**Computed maximum atomic spin moment, density and volume per atom for crystals of space group R3m**

Calculations with PBEsol in VASP 6.6.1 provided the maximum atomic spin moment, density and volume per atom of the 6 crystals of space group R3m listed here.

| crystal | max. spin moment of an atom (μB) | density (g/cm³) | volume per atom (Å³) |
|---|---|---|---|
| CoAgBr2 | 1.848 | 5.68 | 23.882 |
| V2NiPtSi2 | 1.180 | 7.80 | 14.613 |
| FeSbO3 | 2.941 | 6.23 | 12.027 |
| ScGaCuO4 | 0.513 | 5.16 | 11.130 |
| LiMgMn3ZnO8 | 2.487 | 4.72 | 9.781 |
| GdB3C3 | 6.734 | 5.49 | 9.761 |

CoAgBr2 shows the largest volume per atom in the table, 23.882 Å³, while GdB3C3 shows the smallest, 9.761 Å³. In general, the volume per atom is larger where the density is higher. V2NiPtSi2 does not follow this tendency: its density is higher than that of CoAgBr2 (7.80 g/cm³ compared with 5.68 g/cm³), yet its volume per atom is smaller (14.613 Å³ compared with 23.882 Å³). Dividing the mean atomic mass (in u) by the volume per atom (in Å³) and multiplying by 1.6605 yields the density in g/cm³. A mean volume per atom of 10.979 Å³ is found for the 3 crystals that contain oxygen, against 16.085 Å³ for the remaining ones.